## Transverse speed of sound, mean nearest-neighbour distance and elastic constant C12 of crystals that contain tin

The numbers in this table are calculated, not measured: transverse speed of sound, mean nearest-neighbour distance and elastic constant C12 for 9 crystals that contain tin, from LDA runs in CP2K 2026.2. Mean atomic mass is worked out from the formula, not computed in the runs.

```json
[
  {"crystal": "SnPbSeS (R3m)", "mean atomic mass (u)": 109, "transverse speed of sound (km/s)": 2.23, "mean nearest-neighbour distance (Å)": 2.8936, "C12 (GPa)": 31.0},
  {"crystal": "Cd2Sn2TeSe3 (P4/mmm)", "mean atomic mass (u)": 103, "transverse speed of sound (km/s)": 2.10, "mean nearest-neighbour distance (Å)": 2.9085, "C12 (GPa)": 27.9},
  {"crystal": "CaSn3 (Cu3Au type)", "mean atomic mass (u)": 99, "transverse speed of sound (km/s)": 1.92, "mean nearest-neighbour distance (Å)": 3.2847, "C12 (GPa)": 40.5},
  {"crystal": "GeSn (zinc blende)", "mean atomic mass (u)": 96, "transverse speed of sound (km/s)": 2.52, "mean nearest-neighbour distance (Å)": 2.6062, "C12 (GPa)": 37.7},
  {"crystal": "Si2SnC (I-42d)", "mean atomic mass (u)": 47, "transverse speed of sound (km/s)": 4.12, "mean nearest-neighbour distance (Å)": 2.0864, "C12 (GPa)": 65.3},
  {"crystal": "SnO (rock salt)", "mean atomic mass (u)": 67, "transverse speed of sound (km/s)": 1.95, "mean nearest-neighbour distance (Å)": 2.5018, "C12 (GPa)": 80.3},
  {"crystal": "SnC7 (P-43m)", "mean atomic mass (u)": 25, "transverse speed of sound (km/s)": 6.76, "mean nearest-neighbour distance (Å)": 1.6870, "C12 (GPa)": 158.4},
  {"crystal": "SnC (P6_3mc)", "mean atomic mass (u)": 65, "transverse speed of sound (km/s)": 3.87, "mean nearest-neighbour distance (Å)": 2.1448, "C12 (GPa)": 85.1},
  {"crystal": "GeSnSeS (P3m1)", "mean atomic mass (u)": 76, "transverse speed of sound (km/s)": 1.75, "mean nearest-neighbour distance (Å)": 2.6141, "C12 (GPa)": 24.4}
]
```

The transverse speed of sound of SnC7 is highest in the table at 6.76 km/s, while that of GeSnSeS is lowest at 1.75 km/s. Transverse speed of sound and mean nearest-neighbour distance tend to move in opposite directions here: where the transverse speed of sound is higher, the mean nearest-neighbour distance is mostly smaller. SnPbSeS and SnO don't fit this. The transverse speed of sound of SnPbSeS is higher (2.23 km/s vs. 1.95 km/s), but its mean nearest-neighbour distance of 2.8936 Å is larger than the 2.5018 Å of SnO. The transverse speed of sound of CaSn3 (1.92 km/s) is almost that of SnO (1.95 km/s), while the mean nearest-neighbour distance is 3.2847 Å for CaSn3 and 2.5018 Å for SnO. Splitting the table: the 3 crystals that contain carbon average 4.92 km/s in transverse speed of sound, the rest 2.08 km/s.